# Computed surface energy and mean nearest-neighbour distance for films with (111) faces

Here we look at 8 films with (111) faces. For each one, the surface energy and mean nearest-neighbour distance were computed with PET-OMat-S, using UPET 0.3.1, and the results are collected in the table.

| crystal | crystal structure | film | surface energy (J/m²) | mean nearest-neighbour distance (Å) |
|---|---|---|---|---|
| Mg2Sn(111) | antifluorite | 15.7 Å | 0.4 | 2.91 |
| Be2B(111) | antifluorite | 15.8 Å | 1.5 | 1.96 |
| CoSi2(111) | fluorite | 12.3 Å | 1.3 | 2.31 |
| Cs2SnI6(111) | Fm-3m | 20.9 Å | 0.0 | 3.19 |
| MgIn3(111) | Cu3Au type | 5.4 Å | 0.4 | 3.25 |
| Zr3Cd(111) | Cu3Au type | 5.1 Å | 1.4 | 3.02 |
| ZnPt3(111) | Cu3Au type | 6.8 Å | 1.4 | 2.74 |
| NiSi2(111) | fluorite | 6.3 Å | 1.1 | 2.33 |

As a rough rule, crystals with a higher surface energy tend to have a smaller mean nearest-neighbour distance. Not every pair follows this rule. Zr3Cd(111) has a higher surface energy than NiSi2(111) (1.4 J/m² against 1.1 J/m²), yet its mean nearest-neighbour distance is larger: 3.02 Å against 2.33 Å.